For 15 crystals of four elements, the table gives the Fermi velocity, density of states near the Fermi level and mean nearest-neighbour distance calculated with PBE in VASP. Mean atomic masses in the table follow from the formulas and are not results of the calculations.

\begin{tabular}{lrrrrr}
\hline
crystal & structure & mean Fermi velocity (×10⁵ m/s) & mean atomic mass (u) & DOS within 0.2 eV of the Fermi level (states/eV per atom) & mean nearest-neighbour distance (Å) \\
\hline
YMgInAu & F-43m & 8.21 & 106 & 0.35 & 3.08 \\
AuBiTeSe & R3m & 6.86 & 153 & 0.31 & 2.93 \\
BaHfGeCl & R3m & 3.44 & 106 & 0.62 & 2.88 \\
NbNiWMo & F-43m & 2.59 & 108 & 1.23 & 2.71 \\
MnGaCuPt & F-43m & 5.96 & 96 & 0.48 & 2.64 \\
TiAlCoMo & Pmmm & 2.95 & 57 & 1.10 & 2.60 \\
AlCoCuIr & F-43m & 2.62 & 85 & 1.06 & 2.55 \\
TiZnNiCu & P4mm & 3.07 & 59 & 0.73 & 2.54 \\
HfTaSiC & P4/mmm & 5.77 & 100 & 0.39 & 2.45 \\
MgCuPCl & P4/mmm & 3.72 & 39 & 0.68 & 2.45 \\
InAgTeO & P3m1 & 4.63 & 92 & 0.43 & 2.40 \\
ZrAlSiC & R3m & 4.60 & 40 & 0.41 & 2.32 \\
InBAsP & R3m & 4.03 & 58 & 0.23 & 2.22 \\
VWCN & R3m & 4.44 & 65 & 0.45 & 2.07 \\
AlBSbN & Pmm2 & 6.72 & 43 & 0.28 & 1.90 \\
\hline
\end{tabular}

With 8.21 ×10⁵ m/s, YMgInAu has the highest Fermi velocity listed, while NbNiWMo has the lowest at 2.59 ×10⁵ m/s. Where the Fermi velocity is higher, the density of states near the Fermi level tends to be lower. Against the tendency, MnGaCuPt has a higher Fermi velocity than InBAsP (5.96 ×10⁵ m/s against 4.03 ×10⁵ m/s) and still a density of states near the Fermi level that is higher, 0.48 states/eV per atom against 0.23 states/eV per atom.